## Computed effective electron mass and minimum direct gap for crystals that contain sulfur

We calculated the effective electron mass and minimum direct gap of 12 crystals that contain sulfur with LDA, using GPAW with local orbitals. The results are given in the table. The crystal structures had been relaxed beforehand with PBE+D3(BJ). Calculations of this kind do not establish that all these crystals can be made. Some of them exist only on paper.

```
crystal    structure  electron mass (mₑ)  minimum direct gap (eV)
MoS2        P6_3/mmc               0.560                     1.69
As2S3            P-1               0.559                     1.67
HfS2       CdI2 type               0.526                     1.62
ZrHfSn2S8       P3m1               0.562                     1.46
W3MoSe2S6         Cm               0.558                     1.44
PtSnS4          P3m1               0.548                     1.35
WMoTeS3         P3m1               0.560                     1.25
PtSnS4          C2/m               0.387                     1.17
WMoSe2S2       P-6m2               0.486                     1.17
Al4Te2SeS         Cm               0.339                     1.09
GaInS2         P-6m2               0.140                     0.77
Ga4Te2SeS         Cm               0.303                     0.43
```

The effective electron mass is largest for ZrHfSn2S8 and smallest for GaInS2. Crystals with a larger minimum direct gap mostly have a larger effective electron mass as well. Compare HfS2 and WMoTeS3. The minimum direct gap is 1.62 eV for HfS2 and 1.25 eV for WMoTeS3. The effective electron mass of HfS2, 0.526 mₑ, is nevertheless smaller than that of WMoTeS3, 0.560 mₑ. As2S3 and ZrHfSn2S8 are also an exception. As2S3 has the larger minimum direct gap (1.67 eV against 1.46 eV), yet its effective electron mass is smaller (0.559 mₑ against 0.562 mₑ). Crystals that contain molybdenum (4 of them) have a mean effective electron mass of 0.541 mₑ, compared with 0.421 mₑ for the others.